### Results for crystals of space group P6_3/mmc: band gap on the k-point mesh, formation energy and net spin moment per atom

Calculations with PBE+U, performed in VASP, provide the band gap on the k-point mesh, formation energy and net spin moment per atom of the 9 crystals of space group P6_3/mmc tabulated below. A gap below 0.1 eV counts as zero.

| crystal | gap on the k-point mesh (eV) | formation energy (eV/atom) | net moment per atom (μB) |
|---|---|---|---|
| RbNa2Ni3F9 | 5.35 | -2.57 | 0.0 |
| Cs3MnNi2F9 | 4.78 | -2.76 | 0.0 |
| Cs2RbMn3F9 | 4.27 | -3.01 | 0.0 |
| RbK2Fe3F9 | 2.97 | -2.78 | 0.5 |
| Zn2CrFeO5 | 0.92 | -1.86 | 0.9 |
| Mn4CrGaO7 | 0.56 | -2.04 | 0.0 |
| EuAl2In2Pt4 | 0.00 | -0.71 | 0.8 |
| GdAl9Ni | 0.00 | -0.25 | 0.7 |
| EuVSi3 | 0.00 | -0.40 | 0.0 |

The 4 crystals that contain fluorine have a mean band gap on the k-point mesh of 4.34 eV, compared with 0.30 eV for the remaining ones. The data suggest an inverse link between formation energy and band gap on the k-point mesh, in the sense that a smaller band gap on the k-point mesh is mostly found together with a higher formation energy. A counterexample is provided by RbNa2Ni3F9 and Cs2RbMn3F9. The former has the higher formation energy, -2.57 eV/atom as opposed to -3.01 eV/atom, but the larger band gap on the k-point mesh, 5.35 eV as opposed to 4.27 eV.